## Calculated volume per atom, density and maximum atomic spin moment for crystals of four elements

The volume per atom, density and maximum atomic spin moment of 9 crystals of four elements, calculated at the PBE level with VASP, are listed in the table.

| crystal | volume per atom (Å³) | density (g/cm³) | max. spin moment of an atom (μB) |
|---|---|---|---|
| MgHfFe2Pt2 (Imm2) | 15.8 | 12.38 | 2.427 |
| EuZn2AsP (P3m1) | 20.9 | 6.17 | 6.564 |
| K2NaFeF6 (Fm-3m) | 15.1 | 2.97 | 4.155 |
| MnGaCu2Se4 (I-4) | 22.5 | 5.23 | 3.930 |
| MnIn2FeO6 (R3) | 11.4 | 6.36 | 3.557 |
| NdMn6Si3Ge3 (P3m1) | 14.1 | 7.04 | 2.769 |
| LiFeAs2O7 (C2) | 12.2 | 4.02 | 4.014 |
| LaNdAl2Si2 (Imm2) | 22.4 | 4.86 | 3.110 |
| LiFe3Co3Ge4 (R3m) | 12.6 | 7.69 | 1.896 |

Crystals with a larger maximum atomic spin moment tend to show a lower density. This tendency is not followed by EuZn2AsP and LiFeAs2O7. Although the maximum atomic spin moment of EuZn2AsP is larger (6.564 μB against 4.014 μB), its density of 6.17 g/cm³ is higher than the 4.02 g/cm³ of LiFeAs2O7.